Below are 11 crystals of space group I-42m with their formation energy, volume per atom and density. The values come from calculations with MACE-MPA-0, run in MACE. The mean atomic mass is not a calculated result. It follows from the formula.

\begin{tabular}{lrrrr}
\hline
crystal & mean atomic mass (u) & formation energy (eV/atom) & volume per atom (Å³) & density (g/cm³) \\
\hline
LiHf2SbO6 & 58.17 & -2.696 & 13.114 & 7.37 \\
MnCu2SnS4 & 53.62 & -0.428 & 20.596 & 4.32 \\
KNb2BiO6 & 52.99 & -2.212 & 13.521 & 6.51 \\
LaSn2O6 & 52.48 & -2.023 & 14.816 & 5.88 \\
GeSn3O8 & 46.40 & -1.684 & 11.213 & 6.87 \\
ZrAl2PbO6 & 44.84 & -2.691 & 10.778 & 6.91 \\
ScTi2AuO6 & 43.37 & -2.543 & 11.136 & 6.47 \\
SrHfAl2O6 & 41.61 & -3.162 & 10.406 & 6.64 \\
LaYSc2O6 & 41.37 & -3.570 & 13.025 & 5.27 \\
ScTi2AgO6 & 34.46 & -2.701 & 11.093 & 5.16 \\
ScTi2CuO6 & 30.02 & -2.657 & 10.817 & 4.61 \\
\hline
\end{tabular}

- The mean atomic mass and the volume per atom tend to go together. A higher mean atomic mass usually comes with a larger volume per atom.
- An exception is ZrAl2PbO6. It has a higher mean atomic mass than LaYSc2O6 (44.84 u and 41.37 u), yet a smaller volume per atom (10.778 Å³ and 13.025 Å³).
- The series ScTi2CuO6 10.817 Å³, ScTi2AgO6 11.093 Å³, ScTi2AuO6 11.136 Å³ changes one element down a group. The volume per atom increases with every step.
- The table can be split by whether the crystals contain tin. The 3 that do have a mean volume per atom of 15.542 Å³. The others have a mean of 11.736 Å³.

Calculations of this kind do not show whether all of these crystals can be made. Some exist only on paper.